This table holds calculated values for 7 point defects in crystals that contain arsenic. It gives their density of states near the Fermi level, change in volume per atom and distance to the site's neighbours. rev-vdW-DF2 in CP2K 2026.2 was used.

```
crystal     crystal structure                      defect  DOS within 0.4 eV of the Fermi level (states/eV per atom)  change in volume (%)  mean distance to neighbours (Å)
Cu3AsSe4                I-42m  Bi-doped, cell of 32 atoms                                                      0.530                   2.1                             2.77
WAsI                       Pm                      25% Nb                                                      0.484                   2.9                             2.86
Nb4AsP3                    C2                      25% Hf                                                      0.463                   3.0                             2.62
SrAl2InAs                P3m1   P-doped, cell of 30 atoms                                                      0.386                  -0.8                             2.61
Nb2AsP                   Imm2                    11.1% Si                                                      0.343                   0.3                             2.60
Zr2AlAsTe2              P-4m2                      25% Ge                                                      0.278                  -0.1                             2.82
CuAsS                    Pnma                     12.5% P                                                      0.103                  -1.4                             2.34
```

The density of states near the Fermi level ranges from 0.103 states/eV per atom for CuAsS with 12.5% P to 0.530 states/eV per atom for Bi-doped Cu3AsSe4. The density of states near the Fermi level and the change in volume per atom tend to rise together. A higher density of states near the Fermi level mostly goes with a larger change in volume per atom. Bi-doped Cu3AsSe4 is an exception. Its density of states near the Fermi level is higher than that of Nb4AsP3 with 25% Hf (0.530 states/eV per atom against 0.463 states/eV per atom). But its change in volume per atom is smaller: 2.1 % against 3.0 %.